# Point defects in crystals that contain arsenic compared by change in volume per atom and density of states near the Fermi level

All values in the table are calculated. They cover the change in volume per atom and density of states near the Fermi level of 14 point defects in crystals that contain arsenic and come from PBEsol runs in GPAW.

```
crystal     crystal structure                                           defect  change in volume (%)  DOS within 0.4 eV of the Fermi level (states/eV per atom)
AlGaBiAs                  R3m                       Cd-doped, cell of 28 atoms                   0.5                                                       0.12
YAs                 rock salt                       Te-doped, cell of 32 atoms                   1.2                                                       0.14
RbSr3AsSe2             P4/mmm                       Te-doped, cell of 28 atoms                   1.6                                                       0.23
In2AsN                   P3m1                                           25% Cd                  −3.1                                                       0.23
GaMoAs                   Fmm2  20% Sb, +0.8% biaxial strain in the (110) plane                   1.4                                                       0.27
TaNbAsP                  Imm2                                           20% Si                   0.6                                                       0.30
Re4As6S3                  R3m                        V-doped, cell of 26 atoms                  −0.1                                                       0.30
SrAl2GaAs                P3m1                       Cd-doped, cell of 30 atoms                   1.2                                                       0.31
Al3InAs4               I4/mmm                       Cd-doped, cell of 32 atoms                   0.9                                                       0.42
Al2GaAs3                 C2/m                       Be-doped, cell of 30 atoms                  −1.5                                                       0.43
In3AsP2                 P-3m1                                         16.7% Cd                  −0.9                                                       0.46
Pd2As                   P-62m                                         11.1% Ge                  −0.6                                                       0.49
Ca3VAs2C                P-6m2                       Sb-doped, cell of 28 atoms                   3.7                                                       0.55
BaFe2As2               I4/mmm                       Ca-doped, cell of 25 atoms                  −2.3                                                       0.85
```

The values give no clear sign that density of states near the Fermi level and change in volume per atom are connected in this set. The highest density of states near the Fermi level belongs to Ca-doped BaFe2As2 (0.85 states/eV per atom), the lowest density of states near the Fermi level to Cd-doped AlGaBiAs (0.12 states/eV per atom).